The table holds 8 crystals with the fluorite structure. It lists their band gaps. FLEUR was used to compute these with PBE. Before these calculations, the structures had been relaxed with PBEsol. The mean atomic mass is not a calculated result. It follows from the formula. Band gaps calculated with PBE are usually smaller than measured ones.

```
crystal  band gap (eV)  mean atomic mass (u)
HfS2               0.0                  80.9
AuSn2              0.0                 144.8
AgSn2              0.0                 115.1
LaH2               0.0                  47.0
MgF2               6.5                  20.8
BaF2               6.9                  58.4
SrF2               7.0                  41.9
CaF2               7.4                  26.0
```

- Crystals with a larger band gap mostly have a lower mean atomic mass. This is a tendency, not a strict rule.
- SrF2 and MgF2 go against this tendency. SrF2 has the larger band gap, 7.0 eV against 6.5 eV. Yet its mean atomic mass is higher, 41.9 u against 20.8 u.
- The series MgF2 6.5 eV, CaF2 7.4 eV, SrF2 7.0 eV, BaF2 6.9 eV replaces one element by the next in its group. The band gap shows no steady direction.
- Split the table by whether the crystals contain fluorine. The 4 that do have a mean band gap of 7.0 eV. The rest have 0.0 eV.